# Calculated band gap and electron affinity for films that contain oxygen

Listed here are 9 films that contain oxygen together with their band gap and electron affinity. The values were computed with PBE+D4 in CP2K.

| crystal | crystal structure | film | band gap (eV) | electron affinity (eV) |
|---|---|---|---|---|
| KBrO3(11-20) | R3m | 11.8 Å | 3.71 | 2.732 |
| CaSO4(110) | F-43m | 12.0 Å | 4.62 | 2.635 |
| Bi2TeO2(101) | I4/mmm | 11.5 Å | 0.53 | 3.489 |
| MgO(11-20) | P6_3/mmc | 5.2 Å | 2.86 | 2.280 |
| SiO2(001) | rutile | 6.7 Å | 2.33 | 4.692 |
| Al2O3(0001) | R-3c | 6.5 Å | 5.26 | 1.765 |
| Li2In2S3O(11-20) | – | 8 Å, O at the surface | 2.28 | 3.513 |
| Bi2SeO2(101) | I4/mmm | 3.7 Å | 1.66 | 3.417 |
| ZnO(10-10) | – | 8 Å, O at the surface | 1.00 | 4.888 |

Of all entries, Al2O3(0001) has the largest band gap (5.26 eV) and Bi2TeO2(101) the smallest (0.53 eV). As a tendency, the crystals whose band gap is larger show a smaller electron affinity. One departure from this concerns SiO2(001) and Bi2TeO2(101). Although the band gap of SiO2(001) is larger, at 2.33 eV against 0.53 eV, its electron affinity is larger, at 4.692 eV against 3.489 eV.